**Calculated volume per atom and density for crystals that contain zinc**

For 16 crystals that contain zinc, we calculated the volume per atom and density with PET-OMat-S in UPET, and the results are listed in the table. One column is not a result of the calculations at all: the mean atomic mass is given by the formula.

```
crystal             volume per atom (Å³)  density (g/cm³)  mean atomic mass (u)
Hf3Zn2Ga3Co (P-6)                  16.63           10.364                 103.8
ZnFeNi2 (Pmmm)                     11.68            8.483                  59.7
ZnPb2Te2Se (P3m1)                  31.27            7.205                 135.7
ZnCd2Hg3Te6 (P3m1)                 35.52            6.457                 138.1
InGaZnO4 (R3m)                     12.18            6.116                  44.8
ZnAlCd (P4mm)                      19.23            5.893                  68.3
Zn4Se3S (Pm-3m)                    18.83            5.849                  66.3
ZnGa6SiN8 (Pm)                     11.48            5.641                  39.0
ZnCu2SiTe4 (I-42m)                 27.25            5.567                  91.4
ZnFeNiO4 (Imma)                    10.74            5.388                  34.8
ZnGeB4 (Pmmm)                       9.79            5.121                  30.2
ZnS (NiAs type)                    16.86            4.798                  48.7
MgZnO2 (Cmmm)                      12.87            3.925                  30.4
Li4ZnFeO4 (P-3m1)                   9.03            3.916                  21.3
ZnBe2F6 (C222)                     15.50            2.349                  21.9
Mg5ZnS6 (P31m)                     22.61            2.321                  31.6
```

- On the whole, mean atomic mass and volume per atom move in the same direction here. Crystals with a higher mean atomic mass mostly show a larger volume per atom.
- The tendency does not hold everywhere. Take ZnFeNi2 and Mg5ZnS6: ZnFeNi2 has the higher mean atomic mass, 59.7 u against 31.6 u, but its volume per atom of 11.68 Å³ is smaller than the 22.61 Å³ of Mg5ZnS6.
- The mean volume per atom is 31.35 Å³ for the 3 crystals that contain tellurium and 14.42 Å³ for all the others.
- If we sort the table by volume per atom, ZnCd2Hg3Te6 comes out on top with 35.52 Å³ and Li4ZnFeO4 at the bottom with 9.03 Å³.